### Table of effective electron mass, mean nearest-neighbour distance and effective hole mass for crystals that contain oxygen

Using VASP 6.6.1 at the RPBE level, the effective electron mass, mean nearest-neighbour distance and effective hole mass were obtained for 16 crystals that contain oxygen. They are listed below.

| crystal | structure | electron mass (mₑ) | mean nearest-neighbour distance (Å) | hole mass (mₑ) |
|---|---|---|---|---|
| SiO2 | rutile | 0.408 | 1.781 | 1.32 |
| Na2LaLuO4 | I-4m2 | 0.414 | 2.325 | 1.15 |
| HfTiGe2O8 | Immm | 0.440 | 1.959 | 1.89 |
| Si2N2O | Cmc2_1 | 0.448 | 1.684 | 2.29 |
| ZrHfGe2O8 | I-4m2 | 0.471 | 1.854 | 2.51 |
| SrHfO3 | P4/mbm | 0.521 | 2.216 | 1.29 |
| ZrHfSiGeO8 | I-4m2 | 0.627 | 1.793 | 3.01 |
| Ba2TaAlO6 | Fm-3m | 0.940 | 2.192 | 1.18 |
| LiNbO3 | R3c | 1.216 | 1.946 | 2.23 |
| CaTiAl2O6 | I-42m | 1.420 | 1.961 | 1.08 |
| SrTiAl2O6 | I-42m | 1.499 | 1.989 | 1.11 |
| VInSi2O8 | I-4m2 | 2.203 | 1.723 | 2.41 |
| ScVSi2O8 | I-4m2 | 2.607 | 1.714 | 2.39 |
| ZrHfTiGeO8 | I-4 | 2.829 | 1.899 | 2.30 |
| Sc2SeO2 | I4/mmm | 3.044 | 2.320 | 0.51 |
| Sc2SO2 | I4/mmm | 5.001 | 2.292 | 0.66 |

Crystals with a larger mean nearest-neighbour distance mostly have a smaller effective hole mass. ZrHfGe2O8 and Si2N2O go against this: ZrHfGe2O8 has the larger mean nearest-neighbour distance (1.854 Å against 1.684 Å), yet its effective hole mass is larger (2.51 mₑ against 2.29 mₑ). The tendency also fails for SrHfO3 and CaTiAl2O6. Although SrHfO3 has the larger mean nearest-neighbour distance of the two (2.216 Å, against 1.961 Å for CaTiAl2O6), its effective hole mass is larger: 1.29 mₑ as opposed to 1.08 mₑ.